The table below lists the lattice parameter c, band gap and density of 10 crystals of space group I2_12_12_1 that contain oxygen, all calculated with PBEsol in VASP 6.6.1.

\begin{tabular}{lrrr}
\hline
crystal & c (Å) & band gap (eV) & density (g/cm³) \\
\hline
LaHfNO2 & 8.028 & 2.39 & 8.88 \\
Hf3SnO8 & 11.212 & 3.80 & 7.84 \\
LaZrNO2 & 8.119 & 2.20 & 6.60 \\
LaTiNO2 & 7.724 & 1.28 & 6.41 \\
InCuSiO4 & 7.692 & 0.00 & 5.21 \\
ZnCdSiO4 & 7.425 & 2.07 & 5.11 \\
CdCO & 8.641 & 0.00 & 4.50 \\
AsNO & 7.262 & 2.06 & 3.85 \\
MgZnSiO4 & 7.132 & 3.39 & 3.80 \\
PNO & 7.039 & 5.10 & 2.68 \\
\hline
\end{tabular}

There is a clear tendency here: where the lattice parameter c is larger, the density is usually higher too. A departure from this is found for CdCO and LaTiNO2. Although the lattice parameter c of CdCO is larger (8.641 Å versus 7.724 Å), its density is lower (4.50 g/cm³ versus 6.41 g/cm³).

Now follow one element down its group in the periodic table: LaTiNO2 6.41 g/cm³, LaZrNO2 6.60 g/cm³, LaHfNO2 8.88 g/cm³. The density rises at each step. Of all the crystals listed, LaHfNO2 has the highest density, 8.88 g/cm³, while PNO has the lowest, 2.68 g/cm³. The 3 crystals that contain lanthanum have a mean density of 7.30 g/cm³. For the others, the mean is 4.71 g/cm³.